Calculations with PBEsol in Quantum ESPRESSO supply the lattice parameter b, density and lattice parameter a of the 7 crystals of space group C222 that contain silver shown below. Unlike the other columns, the mean atomic mass requires no calculation, being fixed by the formula.

| crystal | b (Å) | density (g/cm³) | a (Å) | mean atomic mass (u) |
|---|---|---|---|---|
| AgAuPb8 | 12.08 | 11.555 | 6.878 | 196.24 |
| In2Ag5Au | 8.37 | 11.307 | 5.812 | 120.75 |
| AgAuSn8 | 11.68 | 8.392 | 6.495 | 125.45 |
| Mg3Ag5 | 8.62 | 7.341 | 5.650 | 76.53 |
| Mg3CuAg4 | 8.55 | 7.106 | 5.549 | 70.99 |
| Mg3Cu2Ag3 | 8.49 | 6.838 | 5.433 | 65.45 |
| Mg3Cu3Ag2 | 8.16 | 6.537 | 5.446 | 59.91 |

Crystals with a higher mean atomic mass tend, on the whole, to have a larger lattice parameter a as well. The tendency does not hold for Mg3Cu2Ag3 and Mg3Cu3Ag2. With a mean atomic mass of 65.45 u, Mg3Cu2Ag3 lies above Mg3Cu3Ag2 at 59.91 u, yet the lattice parameter a of Mg3Cu2Ag3 is smaller, with 5.433 Å against 5.446 Å. Taking separately the 3 crystals that contain gold, one obtains a mean lattice parameter a of 6.395 Å. The remaining crystals give 5.519 Å. At the upper end of the range in lattice parameter a stands AgAuPb8, with 6.878 Å. At the lower end stands Mg3Cu2Ag3, with 5.433 Å.